**Computed distance to the site's neighbours and change in volume per atom for gold-doped crystals**

The table lists 11 gold-doped crystals. For each crystal it gives the distance to the site's neighbours and change in volume per atom. All values were calculated with PET-OMat-S in UPET 0.3.1.

```
crystal  crystal structure                      defect  mean distance to neighbours (Å)  change in volume (%)
GeNi2O4             spinel  Au-doped, cell of 28 atoms                           2.2663                   3.6
SiS2                 I-42d  Au-doped, cell of 24 atoms                           2.3668                   2.9
GaN            zinc blende  Au-doped, cell of 32 atoms                           2.1960                   2.2
BiFeO3                 R3c  Au-doped, cell of 40 atoms                           2.1930                   1.7
SiC               wurtzite  Au-doped, cell of 72 atoms                           2.1213                   1.1
ZnS                 P6_3mc  Au-doped, cell of 32 atoms                           2.4679                   1.0
PdIrGe              P4/nmm  Au-doped, cell of 24 atoms                           2.4216                   1.0
PbF2                  Pnma  Au-doped, cell of 24 atoms                           2.5552                  -0.4
HgS            zinc blende  Au-doped, cell of 54 atoms                           2.4903                  -0.6
Cr2CdS4             spinel  Au-doped, cell of 28 atoms                           2.4695                  -1.5
PbSe             rock salt  Au-doped, cell of 32 atoms                           2.9561                  -2.2
```

The change in volume per atom mostly falls as the distance to the site's neighbours grows. A few crystals may break this pattern. Compare Au-doped GeNi2O4 with Au-doped SiC. The distance to the site's neighbours is larger for Au-doped GeNi2O4, at 2.2663 Å against 2.1213 Å. The change in volume per atom of Au-doped GeNi2O4, 3.6 %, is nevertheless larger than that of Au-doped SiC, 1.1 %. The largest change in volume per atom belongs to Au-doped GeNi2O4, with 3.6 %. The smallest belongs to Au-doped PbSe, with -2.2 %. A similar distance to the site's neighbours does not mean a similar change in volume per atom. Au-doped ZnS and Au-doped Cr2CdS4 show this. Their distances to the site's neighbours are 2.4679 Å and 2.4695 Å, their changes in volume per atom 1.0 % and -1.5 %.